## Crystals that contain scandium: calculated minimum optical phonon frequency, maximum zone-centre phonon frequency without LO shift and mean nearest-neighbour distance

For 9 crystals that contain scandium, the table gives the minimum optical phonon frequency, maximum zone-centre phonon frequency without LO shift and mean nearest-neighbour distance as we calculate them with PET-OMat-S, using UPET.

\begin{tabular}{lrrrr}
\hline
crystal & structure & min. optical phonon at Γ (cm⁻¹) & max. phonon at Γ, no LO shift (cm⁻¹) & mean nearest-neighbour distance (Å) \\
\hline
Sc3AlSi & Pm-3m & 57.9 & 461.64 & 2.6949 \\
YScIn2N4 & P2/m & 101.9 & 572.80 & 2.3284 \\
BaSc2SnO6 & P4/mmm & -168.6 & 659.29 & 2.2186 \\
La2ScTiO6 & P4/mmm & -116.7 & 707.04 & 2.1546 \\
Sc4Ga3N7 & Cm & -64.8 & 631.10 & 2.1385 \\
LuScAlN3 & I4mm & -186.2 & 735.52 & 2.0857 \\
ScMoN3 & P4mm & -100.6 & 904.14 & 1.9211 \\
Sc2GaH9 & P-3m1 & -469.9 & 1845.61 & 1.8133 \\
YSc2B3N6 & C2 & -85.9 & 1650.53 & 1.5481 \\
\hline
\end{tabular}

In most cases, a higher maximum zone-centre phonon frequency without LO shift goes with a lower minimum optical phonon frequency. YSc2B3N6 and BaSc2SnO6 go against this tendency: YSc2B3N6 has the higher maximum zone-centre phonon frequency without LO shift (1650.53 cm⁻¹ against 659.29 cm⁻¹), yet its minimum optical phonon frequency is higher, -85.9 cm⁻¹ against -168.6 cm⁻¹. Of all entries, YScIn2N4 shows the highest minimum optical phonon frequency (101.9 cm⁻¹) and Sc2GaH9 the lowest minimum optical phonon frequency (-469.9 cm⁻¹). A minus sign in front of a phonon frequency in the table denotes an imaginary frequency, and an imaginary frequency means that the structure is not stable in this form.